# Selenium-doped crystals and their calculated change in volume per atom, substitution energy and distance to the site's neighbours

The table below lists the change in volume per atom, substitution energy and distance to the site's neighbours of 16 selenium-doped crystals, all calculated with PET-OMat-S in UPET.

```
crystal      crystal structure                                                                defect  change in volume (%)  substitution energy (eV)  mean distance to neighbours (Å)
Sr2AsF                  P4/mmm     Se-doped, −3% biaxial strain in the (001) plane, cell of 32 atoms                   0.0                      -0.8                           3.2690
Na2Te                     Pnma                                            Se-doped, cell of 24 atoms                  -2.1                      -0.3                           3.1825
NaCl                      Immm  Se-doped, +0.75% biaxial strain in the (110) plane, cell of 32 atoms                   1.6                       3.4                           2.8916
SrZn2Sb2                 P-3m1                                            Se-doped, cell of 30 atoms                  -0.6                      -0.8                           2.8479
GaIn4As5                   R3m                                            Se-doped, cell of 40 atoms                   0.8                      -0.4                           2.7430
Ga3Sb2As                 I-4m2                                            Se-doped, cell of 30 atoms                   1.1                      -0.2                           2.6739
GeSnTeS                    R3m                                            Se-doped, cell of 28 atoms                  -1.1                      -0.3                           2.6556
Ga2SbAs                    R3m                                            Se-doped, cell of 32 atoms                  -0.5                      -0.5                           2.6322
PdTe2                CdI2 type                                            Se-doped, cell of 54 atoms                  -0.5                       0.2                           2.6216
Al3Ga3SbAs5               P3m1                                            Se-doped, cell of 36 atoms                   0.7                      -0.1                           2.6129
CuAgAs2Te2              Pmn2_1                                            Se-doped, cell of 24 atoms                  -1.5                      -0.2                           2.5922
Ag2HgGeTe3S                 Cm                                            Se-doped, cell of 32 atoms                   0.3                       0.0                           2.5733
Zr3Hf3C2N2                  Pm                                            Se-doped, cell of 30 atoms                   3.9                       3.2                           2.5386
AlN                   wurtzite                                            Se-doped, cell of 48 atoms                   3.0                       3.9                           2.3062
SiC                   wurtzite                                            Se-doped, cell of 36 atoms                   0.9                       5.0                           2.0037
Na3BP2                  P2_1/c                                            Se-doped, cell of 24 atoms                   1.8                      -0.1                           1.8906
```

At one end of the range stands Se-doped Sr2AsF, whose distance to the site's neighbours of 3.2690 Å is the largest in the table, and at the other end Se-doped Na3BP2, with 1.8906 Å. The substitution energy and the distance to the site's neighbours tend to move in opposite directions: where the substitution energy is higher, the distance to the site's neighbours is mostly smaller. This is not without exceptions. Se-doped NaCl, whose substitution energy of 3.4 eV is higher than that of Se-doped CuAgAs2Te2 (-0.2 eV), has a distance to the site's neighbours of 2.8916 Å, which is larger than the 2.5922 Å of Se-doped CuAgAs2Te2.

Defect energies are for neutral defects, with the atoms added or removed exchanged with the pure elements.